Films with (100) faces: minimum direct gap and electron affinity

This covers 13 films with (100) faces. The minimum direct gap and electron affinity in the table were all obtained from LDA calculations in GPAW. The crystal structures were relaxed beforehand with a different method, r2SCAN.

| crystal | crystal structure | film | minimum direct gap (eV) | electron affinity (eV) |
|---|---|---|---|---|
| Si2Sn(100) | I-4m2 | 4.1 Å, H-capped | 1.275 | 3.666 |
| Li2SO4(100) | P2_1/c | 8.1 Å | 5.909 | 1.489 |
| Si4SnC(100) | Imm2 | 3.6 Å | 1.175 | 4.040 |
| CdHgS2(100) | Pca2_1 | 3.6 Å | 1.442 | 4.327 |
| SiO2(100) | P4_12_12 | 5.0 Å | 6.152 | 2.493 |
| LiC(100) | Immm | 7.3 Å | 3.545 | 2.894 |
| ZnSn2O3(100) | C2/m | 8.9 Å | 2.084 | 3.216 |
| TlS(100) | I4/mcm | 3.8 Å | 1.202 | 4.548 |
| GaAlAs2(100) | Pmn2_1 | 8.0 Å | 1.122 | 4.321 |
| BPS4(100) | I-4 | 7.9 Å | 2.094 | 3.401 |
| Zn2AgBO4(100) | I-42m | 9.5 Å | 0.657 | 6.013 |
| InI(100) | Cmcm | 9.5 Å | 1.774 | 3.626 |
| Bi2O3(100) | P2_1/c | 10.8 Å | 2.566 | 2.153 |

There is a general tendency for the electron affinity to be smaller where the minimum direct gap is larger, with some exceptions. It doesn't hold for CdHgS2(100) and Si4SnC(100). With 1.442 eV against 1.175 eV, CdHgS2(100) has the larger minimum direct gap of the two, yet its electron affinity (4.327 eV) is larger than that of Si4SnC(100) (4.040 eV). The 5 crystals that contain oxygen have a mean minimum direct gap of 3.474 eV. The rest come to 1.704 eV.